# Crystals with the fluorite structure: minimum optical phonon frequency and lattice parameter a

We calculated the minimum optical phonon frequency and lattice parameter a of 6 crystals with the fluorite structure. The method was r2SCAN+rVV10, and the program was VASP.

```
crystal	min. optical phonon at Γ (cm⁻¹)	a (Å)
NiSi2	323	5.3728
RuSi2	264	5.6376
CaF2	280	5.4301
SrF2	236	5.7732
PbF2	123	5.8934
CoSi2	344	5.3066
```

Rank the crystals by minimum optical phonon frequency, then by lattice parameter a. One ranking is the other turned around. CoSi2 has the highest minimum optical phonon frequency in the table, 344 cm⁻¹. PbF2 has the lowest, 123 cm⁻¹.